### A table of density and volume per atom for crystals that contain phosphorus

Listed in the table are the density and volume per atom of 12 crystals that contain phosphorus, computed with PBE using the ABINIT code. Unlike the other columns, the mean atomic mass needs no calculation of this kind, since it is fixed by the formula.

```
crystal      structure  density (g/cm³)  mean atomic mass (u)  volume per atom (Å³)
Al4SbAs2P        P-42m             3.50                 51.31                24.337
ZnSiP2           P-4m2             3.34                 38.85                19.326
Ga5SbP4            R3m             4.37                 59.43                22.593
In2SbP           P-4m2             5.07                 95.59                31.293
AlB2P3            P3m1             2.68                 23.59                14.591
AlGaAsP     I2_12_12_1             3.79                 50.65                22.207
BPO4               I-4             2.66                 17.63                10.989
NbVP2             Imm2             5.80                 51.45                14.735
InBPN             P3m1             5.01                 42.65                14.139
Ga6SbAs2P3        P3m1             4.65                 65.24                23.314
Ba2SbPO6         Fm-3m             6.41                 52.34                13.567
AlGa2P3          I-4m2             3.43                 43.23                20.907
```

The density is highest for Ba2SbPO6 (6.41 g/cm³) and lowest for BPO4 (2.66 g/cm³). As a rule, though not without exceptions, the crystals whose mean atomic mass is higher also have a higher density. Not every pair follows this pattern. Compare Al4SbAs2P and InBPN: Al4SbAs2P has the higher mean atomic mass, 51.31 u to 42.65 u, and still its density, 3.50 g/cm³, is lower than the 5.01 g/cm³ of InBPN. The lower density of Al4SbAs2P compared with InBPN comes from the larger space its atoms occupy, 24.337 Å³ per atom against 14.139 Å³. This is enough to overcome the heavier atoms of Al4SbAs2P, because density is simply mass per atom divided by volume per atom. The densities here are likely slightly too low, because PBE usually gives volumes slightly larger than measured.